For this exercise we take 16 films that contain selenium and tabulate their ionisation energy, minimum direct gap and electron affinity. Every value was calculated with PBE0@PBE, using GPAW. The crystal structures had been relaxed beforehand with PBEsol.

```
crystal           crystal structure    film  ionisation energy (eV)  minimum direct gap (eV)  electron affinity (eV)
SnPbSeS(11-20)                  R3m   6.3 Å                    4.80                     1.71                    3.53
Pb4TeSe2S(100)                 C2/m  14.2 Å                    5.91                     2.11                    3.81
Pb3Te2Se(110)                I4/mmm   6.3 Å                    4.93                     2.07                    2.89
Zn2SeS(10-10)                P6_3mc  10.1 Å                    6.62                     3.46                    3.17
ZnSe2(110)                     Pa-3   6.6 Å                    6.00                     2.41                    3.60
Pb3SeS2(110)                 I4/mmm   6.0 Å                    5.03                     2.63                    2.40
ZnCdSeS(11-20)                  R3m   4.1 Å                    6.96                     3.94                    3.02
TlBiTeSe(11-20)                 R3m   4.4 Å                    5.45                     2.53                    2.98
Pb5Te2Se3(100)                 C2/m  12.7 Å                    5.38                     1.98                    3.43
CdSe(11-20)                wurtzite   6.4 Å                    6.79                     3.29                    3.50
MgZn2Te2Se(100)                Imm2   4.3 Å                    6.52                     4.02                    2.50
GaAgSe2(110)                  I-42d   6.3 Å                    6.81                     2.94                    3.88
MgZn2SeS2(11-20)               P3m1   7.8 Å                    7.17                     4.31                    2.86
Na2CdSnSe4(010)                C2/m   4.0 Å                    6.59                     3.65                    2.94
Bi2SeO2(101)                 I4/mmm  11.1 Å                    5.50                     2.83                    2.73
MgZnSe2(11-20)                 P3m1   8.2 Å                    7.11                     4.11                    3.00
```

The ionisation energy is highest for MgZn2SeS2(11-20) (7.17 eV) and lowest for SnPbSeS(11-20) (4.80 eV). Crystals with a higher ionisation energy tend, on the whole, to have a larger minimum direct gap as well. Compare GaAgSe2(110) with MgZn2Te2Se(100): GaAgSe2(110) has the higher ionisation energy, 6.81 eV as against 6.52 eV, and yet its minimum direct gap (2.94 eV) is smaller than that of MgZn2Te2Se(100) (4.02 eV). A further case runs against the trend. For Pb4TeSe2S(100) the ionisation energy is 5.91 eV and for Pb3SeS2(110) it is 5.03 eV, so Pb4TeSe2S(100) has the higher ionisation energy. Even so, the minimum direct gap of Pb4TeSe2S(100), 2.11 eV, is smaller than the 2.63 eV of Pb3SeS2(110). Averaged over the 5 crystals that contain lead, the ionisation energy comes to 5.21 eV, compared with 6.50 eV for the rest.